**Calculated minimum optical phonon frequency and maximum zone-centre phonon frequency without LO shift of crystals of three elements**

The table lists the minimum optical phonon frequency and maximum zone-centre phonon frequency without LO shift of 13 crystals of three elements, as calculated with PET-OMat-S in UPET.

| crystal | min. optical phonon at Γ (cm⁻¹) | max. phonon at Γ, no LO shift (cm⁻¹) |
|---|---|---|
| GaIn3As4 (R3m) | 36.3 | 234 |
| CsCu2Cl3 (Cmcm) | -59.4 | 279 |
| CrAuS2 (P-3m1) | -53.9 | 266 |
| CuBiSe2 (R3m) | 20.0 | 176 |
| Mg5Se2S3 (Cm) | 64.1 | 353 |
| Ge5TeSe4 (C2/m) | -102.9 | 155 |
| CoNi3Si2 (P-3m1) | 138.0 | 397 |
| WMo5N6 (C2/m) | 127.5 | 598 |
| TaNb5C6 (R32) | 113.8 | 641 |
| TiAl4Mo (F222) | 19.9 | 369 |
| MgMnO2 (R-3m) | 180.1 | 510 |
| ZrSi6C7 (I-4m2) | 83.5 | 868 |
| VGe2B (P3m1) | 129.0 | 448 |

Where the minimum optical phonon frequency is higher, the maximum zone-centre phonon frequency without LO shift is mostly higher too. This tendency is not followed by CoNi3Si2 and ZrSi6C7. Although CoNi3Si2 has the higher minimum optical phonon frequency (138.0 cm⁻¹, compared with 83.5 cm⁻¹ for ZrSi6C7), its maximum zone-centre phonon frequency without LO shift of 397 cm⁻¹ is lower than the 868 cm⁻¹ of ZrSi6C7. For MgMnO2 a minimum optical phonon frequency of 180.1 cm⁻¹ was obtained, the highest in the set, and for Ge5TeSe4 one of -102.9 cm⁻¹, the lowest. Averaged over the 3 crystals that contain selenium, the minimum optical phonon frequency is -6.3 cm⁻¹, while the remaining crystals average 71.5 cm⁻¹.

In the table of phonon frequencies, imaginary modes are listed as negative numbers. Where such a mode appears, the structure is not stable in the form in which it was computed.